This table gives the Poisson's ratio and Grüneisen parameter of 18 crystals of the CsCl type as calculated with PBEsol in Quantum ESPRESSO.

```
crystal,Poisson's ratio,Grüneisen parameter at 300 K
BeCu,0.2930,1.7
ScZn,0.2623,1.3
MgAg,0.3099,2.0
YAl,0.2658,1.5
LiPb,0.3242,1.6
LiMg,0.2342,1.3
YAg,0.3301,1.6
LiAg,0.3654,1.9
YTl,0.3549,1.9
GaIr,0.4024,2.5
LaIn,0.3238,1.4
SrLi,0.2547,1.0
BeAu,0.3544,2.7
SrTl,0.2550,1.4
GaCo,0.3350,2.1
HfOs,0.2773,1.7
ZrZn,0.3162,1.5
CaTl,0.2560,1.5
```

As a rule, where the Poisson's ratio is higher, the Grüneisen parameter is larger too. Compare YAg with MgAg: although YAg has the higher Poisson's ratio, 0.3301 as opposed to 0.3099, its Grüneisen parameter (1.6) is smaller than that of MgAg (2.0).